## Band gap, electron affinity and surface energy of films that contain tellurium

For 15 films that contain tellurium, we calculated the band gap, electron affinity and surface energy with PBE as implemented in VASP.

| crystal | crystal structure | film | band gap (eV) | electron affinity (eV) | surface energy (J/m²) |
|---|---|---|---|---|---|
| Rb2TeCl6(111) | Fm-3m | 6.1 Å | 2.77 | 3.438 | 0.046 |
| Na2TeO3(100) | Pma2 | 5.3 Å | 2.69 | 1.339 | 0.338 |
| Zn2TeS(11-20) | R3m | 4.1 Å | 2.60 | 3.156 | 0.143 |
| MgZn2Te3(11-20) | P3m1 | 4.4 Å | 2.49 | 3.096 | 0.203 |
| SrPbTe2(11-20) | R-3m | 4.7 Å | 2.17 | 2.691 | 0.280 |
| Cd2TeSe(11-20) | P3m1 | 4.5 Å | 2.15 | 3.570 | 0.155 |
| ZnCd3Te2Se2(11-20) | P3m1 | 6.7 Å | 1.72 | 3.874 | 0.152 |
| Pb5TeS4(11-20) | R-3m | 4.3 Å | 1.67 | 3.133 | 0.161 |
| Zn3Cd2TeSe4(100) | Imm2 | 6.3 Å | 1.47 | 3.981 | 0.279 |
| ZnBeTeS(11-20) | R3m | 5.9 Å | 1.41 | 4.069 | 0.053 |
| Cd4Te3Se(11-20) | R3m | 11.5 Å | 1.16 | 4.203 | 0.196 |
| LiInTe2(11-20) | P3m1 | 9.2 Å | 1.10 | 4.369 | 0.184 |
| CdPbTe2(10-10) | R-3m | 7.8 Å | 0.80 | 4.115 | 0.220 |
| HgTe(10-10) | P3_121 | 13.7 Å | 0.69 | 4.098 | 0.142 |
| TeO3(11-20) | R-3c | 10.1 Å | 0.29 | 8.330 | 1.003 |

The surface energy is highest for TeO3(11-20) and lowest for Rb2TeCl6(111). The data give no clear sign that the surface energy depends on the band gap.